The table below lists the ionisation energy, surface energy, electron affinity and band gap of 9 films with (010) faces that contain selenium. All values were calculated with r2SCAN in VASP 6.6.1.

| crystal | crystal structure | film | ionisation energy (eV) | surface energy (J/m²) | electron affinity (eV) | band gap (eV) |
|---|---|---|---|---|---|---|
| Zn5Te4Se(010) | Cm | 4.2 Å | 5.69 | 0.3 | 2.8 | 2.880 |
| MgCd2Te2Se(010) | Cm | 4.5 Å | 5.98 | 0.3 | 3.3 | 2.715 |
| Lu2Se3(010) | Immm | 5.5 Å | 5.98 | 0.4 | 3.7 | 2.309 |
| Al2Se3(010) | Cc | 10.0 Å | 6.20 | 0.5 | 3.9 | 2.278 |
| TlAgSe(010) | Pnma | 9.2 Å | 4.96 | 0.3 | 3.4 | 1.530 |
| Ge2TeSe(010) | Cm | 8.1 Å | 5.08 | 0.3 | 4.1 | 0.975 |
| ZrHfSe4(010) | P2_1/m | 5.9 Å | 5.20 | 0.9 | 4.4 | 0.846 |
| Sc2GeTe3Se(010) | Imm2 | 11.6 Å | 4.70 | 0.3 | 4.1 | 0.565 |
| FeAsSe(010) | P2_1/c | 5.8 Å | 4.92 | 1.1 | 4.6 | 0.276 |

In most cases, a larger band gap goes together with a higher ionisation energy. One exception: Zn5Te4Se(010) has a larger band gap than Al2Se3(010) (2.880 eV against 2.278 eV), while the ionisation energy of Zn5Te4Se(010) is lower (5.69 eV against 6.20 eV). At the upper end of the ionisation energy values is Al2Se3(010), with 6.20 eV. At the lower end is Sc2GeTe3Se(010), with 4.70 eV.